Calculations with PBE0@PBE in GPAW 26.7.0 gave the minimum direct gaps of 16 crystals that contain lanthanum shown in the table. Crystal structures were relaxed with PBE before these calculations. The column for mean atomic mass is computed from the formula alone.

```
crystal,structure,minimum direct gap (eV),mean atomic mass (u)
Ba2LaNbS6,C2/m,2.538,69.9
La2YAl3O9,Cmmm,5.970,39.4
LaMgTlMoO6,F-43m,3.301,56.0
Ba2LaSbO6,R-3,6.427,63.1
LaYAl2O6,I-42m,6.148,37.8
LaTaO4,R-3m,5.507,64.0
Ba2LaNbO6,C2/m,5.782,60.2
LaLuAl2O6,I-42m,6.354,46.4
La5LuO9,P3m1,6.558,67.6
NaLaHf2O6,Fm-3m,5.648,61.5
LaAlO3,P3m1,4.748,42.8
LaNbO4,I4_1/a,6.954,49.3
LaIO,P4/nmm,6.157,93.9
LaLuO3,C2/m,6.523,72.4
Ba2LaTaO6,R-3,6.240,69.1
NaLaZr2O6,Fm-3m,5.428,44.0
```

Among the crystals listed, minimum direct gap is largest for LaNbO4 and smallest for Ba2LaNbS6, with 6.954 eV and 2.538 eV respectively. In this table, minimum direct gap does not follow mean atomic mass in any clear way. Mean atomic mass is almost equal for Ba2LaNbS6 (69.9 u) and Ba2LaTaO6 (69.1 u), whereas minimum direct gap is 2.538 eV and 6.240 eV respectively.